We calculated the band gap, density, minimum optical phonon frequency and effective electron mass of 6 crystals of space group P-3m1 that contain oxygen. The method was rVV10. The program was the unnamed code. The results are collected in the table below.

```
crystal	band gap (eV)	density (g/cm³)	min. optical phonon at Γ (cm⁻¹)	electron mass (mₑ)
Ga2Ge2O5	0.7	5.514	-158.89	0.20
In2Ge2O5	0.3	6.013	-183.56	0.16
Sc2Ge2O5	1.1	4.362	-149.93	0.67
Lu2Ge2O5	0.8	7.302	-174.72	0.35
Y2Ge2O5	0.8	4.934	-184.04	0.41
MgMn2O8	1.5	2.877	-43.71	3.14
```

Let us start with the effective electron mass. MgMn2O8 has the largest effective electron mass in the table, at 3.14 mₑ. In2Ge2O5 has the smallest, at 0.16 mₑ. The band gap and the effective electron mass tend to move together. Where the band gap is larger, the effective electron mass is usually larger too. A few crystals may not follow this.

Check the table for negative phonon frequencies first. A negative number marks an imaginary frequency. If the table has one, the structure is not stable as it stands.